The formation energy, density of states near the Fermi level and mean nearest-neighbour distance of 9 crystals of space group R3m were calculated with PBE, using VASP, and are collected in the table.

| crystal | formation energy (eV/atom) | DOS within 0.2 eV of the Fermi level (states/eV per atom) | mean nearest-neighbour distance (Å) |
|---|---|---|---|
| InBAsN | -0.06 | 0.0 | 1.849 |
| Zn3Cu2O5 | -1.00 | 0.6 | 1.976 |
| Fe2PBr | 0.10 | 1.1 | 2.219 |
| InB4Sb4As | 0.34 | 0.2 | 2.296 |
| InBBi2 | 0.54 | 0.5 | 2.582 |
| ZrAgS2 | -0.96 | 0.4 | 2.643 |
| Ge3SnPb4 | 0.23 | 0.2 | 2.783 |
| Li4Au2SnPb | -0.47 | 0.3 | 2.814 |
| GeSnPb8 | 0.25 | 0.3 | 2.948 |

Among the entries, the highest formation energy belongs to InBBi2, at 0.54 eV/atom, and the lowest to Zn3Cu2O5, at -1.00 eV/atom. The formation energy shows no systematic dependence on the mean nearest-neighbour distance among these crystals. Ge3SnPb4 (2.783 Å) and Li4Au2SnPb (2.814 Å) are nearly matched in mean nearest-neighbour distance. Their formation energy, by contrast, is 0.23 eV/atom and -0.47 eV/atom, respectively. The 3 crystals that contain indium have a mean formation energy of 0.27 eV/atom, the others one of -0.31 eV/atom.